### Films with (11-20) faces: electron affinity, surface energy and minimum direct gap

The electron affinity, surface energy and minimum direct gap listed here for 11 films with (11-20) faces are calculated values (PBE, CP2K).

```
crystal             crystal structure    film  electron affinity (eV)  surface energy (J/m²)  minimum direct gap (eV)
ZnCd3Te2Se2(11-20)               P3m1  11.1 Å                    4.02                  0.097                      1.3
Ga2AsP(11-20)                     R3m   8.0 Å                    3.97                  0.611                      1.5
Ge3C(11-20)                       R3m   3.7 Å                    4.04                  0.409                      0.7
BN(11-20)                    wurtzite  12.8 Å                    2.66                  2.202                      4.4
AlInAs2(11-20)                    R3m   8.4 Å                    3.91                  0.510                      1.3
GaAlAs2(11-20)                    R3m   4.1 Å                    3.73                  0.508                      1.9
Sc2AlInN4(11-20)                 P3m1   3.5 Å                    2.68                  1.266                      1.8
Si3Ge2Sn2C3(11-20)                R3m   3.6 Å                    4.20                  0.681                      0.7
LaCuO2(11-20)                    R-3m   7.7 Å                    1.60                  0.702                      2.3
Na2TaNbO6(11-20)                  R-3   5.5 Å                    2.45                  0.711                      3.5
ScAlN2(11-20)                     R3m  11.5 Å                    2.14                  1.360                      2.0
```

In this table, a larger electron affinity usually comes with a smaller minimum direct gap. An exception: BN(11-20) has a larger electron affinity than LaCuO2(11-20) (2.66 eV against 1.60 eV), yet its minimum direct gap is larger (4.4 eV against 2.3 eV).